This table collects the density and lattice parameter a of 9 crystals of the CsCl type. Each value was calculated in SevenNet 0.13.0 with SevenNet-l3i5.

```
crystal  density (g/cm³)  a (Å)
SrCd               4.893   4.08
AlIr              13.255   3.02
AlCu               5.645   2.99
WSi               12.280   3.06
AlRh               7.943   3.01
IrRu              17.015   3.06
AlCo               6.134   2.85
GaNi               8.617   2.91
TiAu              11.536   3.28
```

Knowing the lattice parameter a of a crystal in this table gives no clear indication of its density. The series AlCo 2.85 Å, AlRh 3.01 Å, AlIr 3.02 Å differs in only one element, taken from successive rows of the same group. The lattice parameter a rises at each step.